# Comparison of maximum zone-centre phonon frequency without LO shift and minimum direct gap across crystals of space group P4mm

Each row gives the calculated maximum zone-centre phonon frequency without LO shift and minimum direct gap for one of 13 crystals of space group P4mm. The calculations used PBE, run in GPAW 26.7.0.

| crystal | max. phonon at Γ, no LO shift (cm⁻¹) | minimum direct gap (eV) |
|---|---|---|
| WMoO6 | 977.80 | 0.2 |
| SrTi2SnO6 | 838.58 | 2.3 |
| RbNbO3 | 819.53 | 2.6 |
| ZrTiSn2O6 | 782.45 | 2.4 |
| ZrSnPb2O6 | 689.98 | 2.6 |
| KNbO3 | 644.07 | 2.5 |
| MgHfO3 | 638.42 | 2.4 |
| BaMg2AsP | 363.02 | 1.2 |
| BaCa2AsP | 308.22 | 1.8 |
| BaCd2AsP | 266.86 | 0.5 |
| La2BiClF2 | 260.35 | 0.2 |
| BaSr2AsP | 247.45 | 1.3 |
| CsTlICl | 112.56 | 2.7 |

Within this set, the minimum direct gap does not follow the maximum zone-centre phonon frequency without LO shift in any recognizable way. The 7 crystals that contain oxygen have a mean maximum zone-centre phonon frequency without LO shift of 770.12 cm⁻¹, against 259.74 cm⁻¹ for the others.

In the series BaMg2AsP 363.02 cm⁻¹, BaCa2AsP 308.22 cm⁻¹, BaSr2AsP 247.45 cm⁻¹, only one element changes, moving down its group, and the maximum zone-centre phonon frequency without LO shift decreases each time. Of all entries, WMoO6 has the highest maximum zone-centre phonon frequency without LO shift, at 977.80 cm⁻¹. CsTlICl has the lowest, at 112.56 cm⁻¹.